Calculated outward shift of the neighbours and maximum shift of a host atom for point defects in crystals that contain mercury

Listed are 10 point defects in crystals that contain mercury with their outward shift of the neighbours and maximum shift of a host atom, as calculated in LAMMPS with Stillinger-Weber.

```
crystal	crystal structure	defect	mean outward shift of neighbours (Å)	max. shift of a host atom (Å)
HgCdTe2	P-4m2	Hg-on-Cd antisite, cell of 32 atoms	-0.006	0.006
Cd5HgS6	Cm	Cd vacancy (site 1 of 5), cell of 23 atoms	0.000	0.005
CdHgTeS	P3m1	Cd-on-Te antisite, +0.8% biaxial strain in the (0001) plane, cell of 36 atoms	0.001	0.046
Zn3CdHg2Te6	P3m1	Cd-on-Hg antisite (site 2 of 2), cell of 36 atoms	0.005	0.010
HgZnTe2	P6_3mc	Hg-on-Zn antisite, cell of 32 atoms	0.107	0.124
Cd3Hg3Te3Se2S	Cm	Te-on-Hg antisite (site 2 of 2), cell of 36 atoms	0.109	0.176
ZnCd2Hg3Te3S3	Cm	Te-on-Hg antisite (site 2 of 2), cell of 36 atoms	0.113	0.171
ZnCdHg2Te4	I-4	Cd-on-Zn antisite, cell of 32 atoms	0.116	0.116
ZnHgS2	P3m1	Hg-on-Zn antisite (site 2 of 3), cell of 36 atoms	0.141	0.187
Hg4SeS3	P-43m	Hg-on-Se antisite, cell of 32 atoms	0.337	0.337
```

A tendency showed between maximum shift of a host atom and outward shift of the neighbours: the two mostly rose together. The comparison of the Te-on-Hg antisite in Cd3Hg3Te3Se2S with the Cd-on-Zn antisite in ZnCdHg2Te4 ran the other way. With 0.176 Å against 0.116 Å, the Te-on-Hg antisite in Cd3Hg3Te3Se2S had the larger maximum shift of a host atom, yet its outward shift of the neighbours of 0.109 Å was smaller than the 0.116 Å of the Cd-on-Zn antisite in ZnCdHg2Te4. Crystals that contain cadmium, 7 in all, averaged 0.048 Å in outward shift of the neighbours, against 0.195 Å for the remaining ones. Of the crystals listed, the Hg-on-Se antisite in Hg4SeS3 had the largest outward shift of the neighbours, 0.337 Å, and the Hg-on-Cd antisite in HgCdTe2 the smallest outward shift of the neighbours, -0.006 Å.